### Calculated electron affinity, ionisation energy and band gap for films with (110) faces that contain oxygen

The table lists electron affinity, ionisation energy and band gap for 15 films with (110) faces that contain oxygen. We compute every value with PBE, running CP2K 2026.2. The geometry comes from another method: we relax each crystal structure with PBEsol before computing anything else.

```
crystal        crystal structure                     film  electron affinity (eV)  ionisation energy (eV)  band gap (eV)
HfSiO4(110)             I4_1/amd                    7.0 Å                   3.612                     7.9          4.260
Mg3Zn2O5(110)             I4/mmm                    8.5 Å                   2.792                     4.9          2.140
Mg3ZnO4(110)              P4/mmm                    6.3 Å                   2.501                     4.8          2.324
ScTaO4(110)               I4_1md                    4.8 Å                   3.621                     8.0          4.357
TaCrO4(110)               I4_1md                    4.7 Å                   5.056                     6.1          1.040
MgO(110)                       –  10 Å, Mg at the surface                   2.727                     4.8          2.032
Ta2O5(110)                  Cmmm                    7.4 Å                   3.855                     6.6          2.760
ZrO2(110)               I4_1/amd                    7.1 Å                   2.659                     6.0          3.301
Cs2NiO2(110)              I4/mmm                   12.3 Å                   2.314                     3.5          1.155
Zn2GeO4(110)               I-42d                    5.0 Å                   5.398                     7.9          2.479
ZrHfO4(110)               I4_1/a                    5.4 Å                   2.382                     5.3          2.926
TaBO4(110)              I4_1/amd                    4.4 Å                   5.003                     8.0          3.015
TiO2(110)               I4_1/amd                    8.0 Å                   4.325                     6.9          2.597
In2Si2O7(110)               C2/m                    5.2 Å                   5.083                     7.3          2.172
CaV2O6(110)                 C2/m                   13.7 Å                   4.783                     7.3          2.555
```

If we scan the electron affinity column, Zn2GeO4(110) comes out on top and Cs2NiO2(110) ends up at the bottom. Ionisation energy and electron affinity tend to move together here: a higher ionisation energy usually comes with a larger electron affinity. Not every pair follows it. HfSiO4(110) has an ionisation energy of 7.9 eV and TaCrO4(110) one of 6.1 eV, but the electron affinity of HfSiO4(110) is 3.612 eV, which is smaller than the 5.056 eV of TaCrO4(110). TaCrO4(110) and ZrO2(110) have almost the same ionisation energy, 6.1 eV and 6.0 eV, but their electron affinity differs clearly: 5.056 eV against 2.659 eV.